Calculated Fermi velocity and density of states near the Fermi level for crystals of two elements

The Fermi velocity and density of states near the Fermi level given here for 12 crystals of two elements were obtained by calculation, using PBE as implemented in FLEUR MaX-R8.1. The geometries were not relaxed with the method used for the values here, but with PBEsol. The mean atomic mass needs no calculation. It is given by the formula of each crystal.

```
crystal    structure  mean atomic mass (u)  mean Fermi velocity (×10⁵ m/s)  DOS within 0.2 eV of the Fermi level (states/eV per atom)
NiO      zinc blende                    37                             2.5                                                        0.9
NaAs          P4/mmm                    49                            11.1                                                        0.3
Ti3Ga         I4/mmm                    53                             2.5                                                        0.9
TiGa       CsCl type                    59                             2.6                                                        1.3
TiRh       CsCl type                    75                             3.5                                                        1.4
Ba2N            R-3m                    96                             2.8                                                        0.7
HfNb3          P-6m2                   114                             3.8                                                        1.3
MgTl       CsCl type                   114                            13.1                                                        0.4
CuPt            R-3m                   129                             7.6                                                        0.4
WMo             Cmme                   140                             7.4                                                        0.5
WMo             Cmmm                   140                             7.8                                                        0.5
ZrTa2         I4/mmm                   151                             3.7                                                        1.3
```

The density of states near the Fermi level and the Fermi velocity tend to run in opposite directions here: a higher density of states near the Fermi level usually comes with a lower Fermi velocity. TiRh and NiO go against this tendency. The density of states near the Fermi level of TiRh (1.4 states/eV per atom) is higher than that of NiO (0.9 states/eV per atom), yet its Fermi velocity (3.5 ×10⁵ m/s) is higher than the Fermi velocity of NiO (2.5 ×10⁵ m/s).